### Volume per atom, bulk modulus and shear modulus for a set of crystals of three elements

Below are 11 crystals of three elements. Their volume per atom, bulk modulus and shear modulus come from PET-OMat-S+D3(BJ) calculations run in UPET.

| crystal | structure | volume per atom (Å³) | bulk modulus (GPa) | shear modulus (GPa) |
|---|---|---|---|---|
| PtSnS4 | P3m1 | 20.308 | 45.60 | 27.3 |
| Bi3SbTe6 | C2/m | 33.363 | 37.55 | 17.8 |
| NbBr2Cl2 | Cm | 27.215 | 14.27 | 7.8 |
| NbCrO4 | Cmcm | 12.883 | 88.41 | 56.3 |
| ScGaCl6 | R3 | 24.547 | 16.99 | 8.7 |
| ZrHf2Se6 | P-31m | 24.311 | 40.35 | 28.5 |
| Bi2SeS2 | Pm | 26.518 | 32.59 | 17.0 |
| BeWO4 | F-43m | 20.519 | 83.82 | 28.8 |
| TaNb2N3 | Cm | 10.826 | 342.20 | 225.4 |
| BiSb3Te6 | Pm | 32.446 | 29.96 | 16.0 |
| AuSi2P3 | Imm2 | 18.820 | 101.81 | 45.0 |

The bulk modulus ranges from 14.27 GPa for NbBr2Cl2 up to 342.20 GPa for TaNb2N3. Sorting by bulk modulus roughly sorts by shear modulus as well, in the same direction. PtSnS4 and ZrHf2Se6 go the other way. Although the bulk modulus of PtSnS4 is higher (45.60 GPa versus 40.35 GPa), its shear modulus of 27.3 GPa is lower than the 28.5 GPa found for ZrHf2Se6. Taking only the 3 crystals that contain niobium, the mean bulk modulus comes to 148.29 GPa, against 48.58 GPa for the remaining ones.